The 9 crystals that contain palladium in the table below are compared by their elastic constant C33, elastic constant C44 and transverse speed of sound, which were computed with UPET 0.3.1 at the PET-OMat-S level.

```
crystal   structure  C33 (GPa)  C44 (GPa)  transverse speed of sound (km/s)
PdRu         P4/mmm        324        156                               3.1
FeCo2Pd      P4/mmm        212        115                               2.9
FePd         P4/mmm        229         97                               2.8
AlCuPd2      I4/mmm        184         83                               2.5
FePdPt         P3m1        294         59                               2.3
Co2PdSi6      P-3m1        180         55                               3.0
Ni3Pd      P6_3/mmc        312         44                               2.5
Co3Pd2        P-3m1        296         43                               2.5
Pd4Se3S5         R3        125         12                               1.4
```

There is a tendency in the table for a higher elastic constant C44 to go together with a higher transverse speed of sound, even if not every crystal fits it. An example that breaks the trend is FePd, whose elastic constant C44 of 97 GPa is higher than the 55 GPa of Co2PdSi6, but whose transverse speed of sound of 2.8 km/s is lower than the 3.0 km/s of Co2PdSi6. The two ends of the range of transverse speed of sound are PdRu, with the highest transverse speed of sound of 3.1 km/s, and Pd4Se3S5, with the lowest transverse speed of sound of 1.4 km/s.